Computed band gap and effective hole mass of crystals that contain selenium

For 7 crystals that contain selenium, the table gives the band gap and effective hole mass. These values come from calculations with LDA (VWN), carried out in FLEUR MaX-R8.1. For the structures themselves we relied on a previous relaxation with PBEsol.

```
crystal       structure  band gap (eV)  hole mass (mₑ)
Zn2TeSe            P3m1            0.4             0.2
ZnSe        zinc blende            1.1             0.2
AlInTl2Se4        I-42m            0.4             0.5
Mg3PbSe2S2         Cmmm            1.1             0.5
SrLi4Se2I2       P4/mmm            1.9             0.6
Li6SeS2          I4/mmm            3.0             0.7
CsLiSe           P4/nmm            2.3             0.9
```

- Averaged over the 3 crystals that contain lithium, the band gap comes to 2.4 eV. For the remaining crystals the mean is 0.8 eV.
- On the whole, crystals with a larger effective hole mass also have a larger band gap, though the pattern is not without exceptions.
- AlInTl2Se4 does not fit this tendency: its effective hole mass is larger than that of ZnSe (0.5 mₑ against 0.2 mₑ), yet its band gap is smaller (0.4 eV against 1.1 eV).

Calculations of this kind do not show whether all of these crystals can be made, and some of them exist only on paper.